Calculations with MACE-MPA-0 in MACE 0.3.16 supplied the formation energy, Poisson's ratio and bulk modulus for the 17 crystals that contain lead listed here. No calculation was needed for the mean atomic mass, which is fixed by the composition of each crystal. These calculations do not reveal whether each crystal can be made in practice. Some of the structures considered here are purely hypothetical.

```
crystal,structure,formation energy (eV/atom),Poisson's ratio,bulk modulus (GPa),mean atomic mass (u)
SiGePb2O8,Cmm2,-1.529,0.283,155.82,53.6
Si6SnPb,R3m,0.212,0.328,60.49,61.8
Ba4Zr2SnPbO12,I4/mmm,-2.731,0.263,130.97,62.5
Ta2PbO6,R3,-2.718,0.223,80.69,73.9
ZrPbSeO2,P4/mmm,-1.924,0.305,100.95,81.9
Ga4SiPb,R3m,0.133,0.426,40.47,85.7
Si2Ge3Pb2C,Pmm2,0.348,0.408,43.73,87.6
BeCdSnPbAs4,I-4,-0.061,0.339,54.82,93.4
Ba3PbS4,Pm-3m,-1.684,0.257,43.12,93.4
MnPb2S3,C2/m,-0.483,0.359,58.88,94.3
Zn3PbTe4,Pm-3m,-0.157,0.303,43.63,114.2
In3Ru2Pb,Pmma,0.052,0.310,87.05,125.6
MnPbTe2,C2/m,-0.242,0.315,44.71,129.3
Pb2SeS,Pmmn,-0.558,0.293,46.61,131.4
Sn3Pb4Te7,C2/m,-0.377,0.270,37.35,148.4
SnPb3Te4,Pm-3m,-0.399,0.273,38.46,156.3
Pb8Te6SeS,P-1,-0.453,0.274,39.56,158.4
```

The spread in Poisson's ratio is bounded by Ta2PbO6, at 0.223, and Ga4SiPb, at 0.426. Crystals with a higher formation energy tend, on the whole, to have a higher Poisson's ratio as well. One departure from the rule concerns Sn3Pb4Te7 and ZrPbSeO2. Although Sn3Pb4Te7 has the higher formation energy (-0.377 eV/atom, compared with -1.924 eV/atom), its Poisson's ratio of 0.270 is lower than the 0.305 of ZrPbSeO2. Also at odds with the trend are Zn3PbTe4 and MnPb2S3. The formation energy of Zn3PbTe4, -0.157 eV/atom, is higher than that of MnPb2S3, -0.483 eV/atom, whereas the Poisson's ratio of Zn3PbTe4, 0.303, is lower than the 0.359 found for MnPb2S3. For the 4 members of the table that contain silicon, the mean Poisson's ratio comes to 0.361. The other crystals reach a mean of 0.291.